Calculated with r2SCAN+D4 in the unnamed code, the effective hole mass and electronic permittivity of 6 crystals of three elements are summarized in the following table. Each structure had been relaxed with r2SCAN before the present calculations. Mean atomic masses were taken from the formulas and are not results of the calculations.

| crystal | structure | hole mass (mₑ) | mean atomic mass (u) | electronic relative permittivity |
|---|---|---|---|---|
| BiBrO | Pnma | 1.119 | 101.6 | 5.745 |
| BeCd2Se3 | Cc | 0.416 | 78.5 | 6.290 |
| Zn2SeS | R3m | 0.365 | 60.4 | 5.872 |
| SrTe2O6 | Cmcm | 2.233 | 48.8 | 4.109 |
| MgZnO2 | P3m1 | 1.280 | 30.4 | 3.743 |
| Mg5Zn2O7 | C2/m | 2.091 | 26.0 | 3.433 |

With few exceptions, the electronic permittivity is lower where the effective hole mass is larger. Exceptions do occur. BeCd2Se3 has a larger effective hole mass than Zn2SeS (0.416 mₑ against 0.365 mₑ), yet its electronic permittivity is higher (6.290 against 5.872). SrTe2O6 shows the largest effective hole mass in the set, 2.233 mₑ, and Zn2SeS the smallest, 0.365 mₑ.